**Computed values of distance to the site's neighbours, substitution energy and change in volume per atom for point defects in crystals that contain cadmium**

Listed below are the distance to the site's neighbours, substitution energy and change in volume per atom of 8 point defects in crystals that contain cadmium. None of the values is taken from experiment: each was calculated with PBEsol, with the unnamed code used for the runs.

| crystal | crystal structure | defect | mean distance to neighbours (Å) | substitution energy (eV) | change in volume (%) |
|---|---|---|---|---|---|
| CdSiP2 | I-42d | Ge-doped, cell of 40 atoms | 2.5616 | 1.59 | 0.14 |
| Cd3TeSe2 | P3m1 | As-doped, cell of 54 atoms | 2.5564 | 1.75 | -0.19 |
| CdCu2SnTe2Se2 | Fmm2 | As-doped, cell of 32 atoms | 2.4567 | 0.57 | -1.54 |
| CdHgTeS | R3m | Ag-doped, cell of 28 atoms | 2.6301 | 1.09 | -1.18 |
| CdSe | rock salt | Hg-doped, cell of 32 atoms | 2.8508 | 0.71 | 0.98 |
| MgCdSeS | P3m1 | Ag-doped, cell of 36 atoms | 2.5245 | 2.16 | -0.48 |
| CdS | zinc blende | Sr-doped, cell of 32 atoms | 2.7997 | -2.23 | 2.30 |
| Zn3CdSe4 | P-43m | Sb-doped, cell of 32 atoms | 2.7813 | 3.08 | 2.61 |

At one end of the range lies Hg-doped CdSe, whose distance to the site's neighbours of 2.8508 Å is the largest in the table. At the other end lies As-doped CdCu2SnTe2Se2, with 2.4567 Å. A tendency can be seen in the table: where the distance to the site's neighbours is larger, the change in volume per atom is usually larger too. If Ag-doped CdHgTeS is compared with As-doped Cd3TeSe2, the tendency is seen to be reversed. The distance to the site's neighbours of Ag-doped CdHgTeS (2.6301 Å) is larger than that of As-doped Cd3TeSe2 (2.5564 Å), whereas its change in volume per atom (-1.18 %) is smaller than that of As-doped Cd3TeSe2 (-0.19 %). The defects considered carry no charge, and the atoms added or removed are exchanged with the pure elements.